What we had here were 10 crystals that contain silicon, and for each of them we calculated the density, volume per atom, band gap and formation energy with PBE+D3(BJ), using GPAW.

```
crystal	structure	density (g/cm³)	volume per atom (Å³)	band gap (eV)	formation energy (eV/atom)
SiSeS	Ima2	3.03	25.4	2.0	-0.55
SiC	P3m1	3.22	10.3	1.7	-0.29
MgSiN2	P3m1	3.08	10.8	1.6	-0.90
Mg2ZnSi3N6	Cm	3.65	10.7	1.3	-0.78
SiGeP2	Cm	3.47	19.5	0.3	-0.07
Si4SnC7	P-6	3.29	13.2	0.2	0.48
SiS2	Pa-3	3.33	15.3	0.0	-0.36
ZrSiTe	P4/nmm	6.64	20.6	0.0	-0.90
WSi2	I4/mmm	10.00	13.3	0.0	-0.47
SiC	rock salt	4.08	8.2	0.0	0.37
```

As a tendency rather than a strict rule, the crystals with the larger band gaps had the lower densities. One exception was Mg2ZnSi3N6 against Si4SnC7. Mg2ZnSi3N6 had the larger band gap (1.3 eV against 0.2 eV), yet its density was higher, 3.65 g/cm³ against 3.29 g/cm³.